**Calculated electron affinity and ionisation energy of films that contain antimony**

For 6 films that contain antimony we calculated the electron affinity and ionisation energy with PBE+D3 in CP2K. The values are set out in the following table. All structures were first relaxed at the PBE level.

```
crystal               crystal structure    film  electron affinity (eV)  ionisation energy (eV)
Na3Li3Sb2(11-20)                   P3m1  10.1 Å                    2.67                   3.365
KSb(010)                         P2_1/c  10.6 Å                    3.08                   3.135
Bi3SbTe5Se(010)                      Cm   4.3 Å                    3.50                   4.969
MgAgSb(100)                      P4/nmm   4.5 Å                    3.62                   3.659
Al3Ga3Sb3As2P(10-10)               P31m  18.8 Å                    3.94                   4.432
CdSnSbP(11-20)                      R3m   6.6 Å                    4.95                   4.983
```

The highest ionisation energy belongs to CdSnSbP(11-20) (4.983 eV) and the lowest to KSb(010) (3.135 eV). Crystals whose ionisation energy is higher mostly show a larger electron affinity as well. This does not hold for every pair. Na3Li3Sb2(11-20) has the higher ionisation energy (3.365 eV against 3.135 eV for KSb(010)), yet its electron affinity is smaller: 2.67 eV against 3.08 eV. Bi3SbTe5Se(010) and CdSnSbP(11-20) are almost level on ionisation energy, at 4.969 eV and 4.983 eV, yet the electron affinity is 3.50 eV for the one and 4.95 eV for the other.